A survey of minimum direct gap and effective hole mass in crystals of four elements

This table gathers the minimum direct gap and effective hole mass of 11 crystals of four elements, all computed at the PBE level with Quantum ESPRESSO 7.5. Relaxation of the crystal structures preceded these calculations and was carried out with LDA.

```
crystal,structure,minimum direct gap (eV),hole mass (mₑ)
BaSrZr2O6,Amm2,3.606,1.32
GaIn2BiO6,R3,2.501,2.00
YScGaN3,P3m1,1.757,0.67
BaZr2PbO6,Amm2,3.852,1.64
ZrHfNi2Sn2,R3m,0.925,0.60
AlGaIn2O6,R3,2.587,1.94
TaAlGe2O6,Fm-3m,2.072,0.42
InCdS2Cl,P2/m,0.938,0.93
AlCdS2Cl,P2/m,1.758,0.78
SrLi2GeS4,I-42m,2.072,0.75
LuGaIn2O6,R3,2.602,2.39
```

Broadly speaking, minimum direct gap and effective hole mass increase together in this table. The trend fails for TaAlGe2O6 against InCdS2Cl: TaAlGe2O6 leads in minimum direct gap (2.072 eV against 0.938 eV), but its effective hole mass is smaller (0.42 mₑ against 0.93 mₑ). A further departure from the trend concerns BaSrZr2O6 and GaIn2BiO6. Although the minimum direct gap of BaSrZr2O6 is larger, at 3.606 eV compared with 2.501 eV, its effective hole mass is smaller, with 1.32 mₑ against 2.00 mₑ for GaIn2BiO6. The effective hole mass ranges from 0.42 mₑ for TaAlGe2O6 to 2.39 mₑ for LuGaIn2O6.